## Calculated mean nearest-neighbour distance and formation energy for crystals that contain aluminium

Here we look at 13 crystals that contain aluminium. Their mean nearest-neighbour distance and formation energy were calculated with PET-OMat-S in UPET and are given in the table.

```json
[
  {"crystal": "Al3NiCu3", "structure": "Cm", "mean nearest-neighbour distance (Å)": 2.5015, "formation energy (eV/atom)": -0.30},
  {"crystal": "MgAlB4", "structure": "Immm", "mean nearest-neighbour distance (Å)": 1.9760, "formation energy (eV/atom)": -0.10},
  {"crystal": "AlGa5P6", "structure": "R3", "mean nearest-neighbour distance (Å)": 2.3818, "formation energy (eV/atom)": -0.45},
  {"crystal": "La12AlGaAs2", "structure": "I4/mmm", "mean nearest-neighbour distance (Å)": 3.4438, "formation energy (eV/atom)": -0.38},
  {"crystal": "ZnBe2Al2Pd", "structure": "Pm", "mean nearest-neighbour distance (Å)": 2.3378, "formation energy (eV/atom)": -0.03},
  {"crystal": "Al4AuPd", "structure": "Cccm", "mean nearest-neighbour distance (Å)": 2.6581, "formation energy (eV/atom)": -0.39},
  {"crystal": "Al3Co2Ag", "structure": "P2/m", "mean nearest-neighbour distance (Å)": 2.4755, "formation energy (eV/atom)": -0.25},
  {"crystal": "Al2GaAu3Te6", "structure": "Cm", "mean nearest-neighbour distance (Å)": 2.6716, "formation energy (eV/atom)": -0.22},
  {"crystal": "BaZrAl4Au4", "structure": "P4mm", "mean nearest-neighbour distance (Å)": 2.6906, "formation energy (eV/atom)": -0.53},
  {"crystal": "Al2CoIr", "structure": "P2_1", "mean nearest-neighbour distance (Å)": 2.4372, "formation energy (eV/atom)": -0.62},
  {"crystal": "Al8PtRh2Ru", "structure": "C2/m", "mean nearest-neighbour distance (Å)": 2.5290, "formation energy (eV/atom)": -0.65},
  {"crystal": "TiAl2Co3", "structure": "P-3m1", "mean nearest-neighbour distance (Å)": 2.4960, "formation energy (eV/atom)": -0.60},
  {"crystal": "NbAlCd2S6", "structure": "R3", "mean nearest-neighbour distance (Å)": 2.4156, "formation energy (eV/atom)": -0.72}
]
```

ZnBe2Al2Pd has the highest formation energy here, -0.03 eV/atom, while NbAlCd2S6 has the lowest formation energy, -0.72 eV/atom. The formation energy does not follow the mean nearest-neighbour distance in any obvious direction for this set. The mean nearest-neighbour distance is almost identical for Al3Co2Ag and Al2CoIr, 2.4755 Å against 2.4372 Å, yet their formation energies differ clearly, -0.25 eV/atom against -0.62 eV/atom.